## Survey of Debye temperature and static permittivity across crystals that contain fluorine

For each of 14 crystals that contain fluorine, the Debye temperature and static permittivity given in the table were obtained from r2SCAN calculations carried out with the unnamed code.

```
crystal             structure  elastic Debye temperature (K)  static relative permittivity
Ba4I2BrClF4              I4mm                          192.0                          8.54
Cs2LiGaH4F2              C2/m                          241.3                          8.16
CdF2                 fluorite                          331.8                          7.93
ThCs2F6                 P-62m                          219.8                          8.35
CsRb3F4                 Pm-3m                          205.3                          7.34
CsF                 rock salt                          168.1                          8.38
ThK2F6                  P-62m                          279.3                          8.04
RbCdF3       cubic perovskite                          299.4                         11.89
PbF2                 fluorite                          229.3                         31.08
ThRb2F6                 P-62m                          248.0                          7.75
RbF                 rock salt                          225.2                          6.11
NaMgF3                   Pnma                          574.4                          6.79
Cs3RbF4                 Pm-3m                          178.0                          9.77
BaCa3Cl4F4               I4mm                          310.6                         13.02
```

Of all entries, NaMgF3 has the highest Debye temperature and CsF the lowest Debye temperature, at 574.4 K and 168.1 K respectively. The data do not indicate a systematic dependence of the Debye temperature on the static permittivity. Taking separately the 5 crystals that contain caesium, one finds a mean Debye temperature of 202.5 K for them and of 298.9 K for the rest.

It should be kept in mind that such calculations do not show whether every one of these crystals can be synthesised. Some are known only on paper.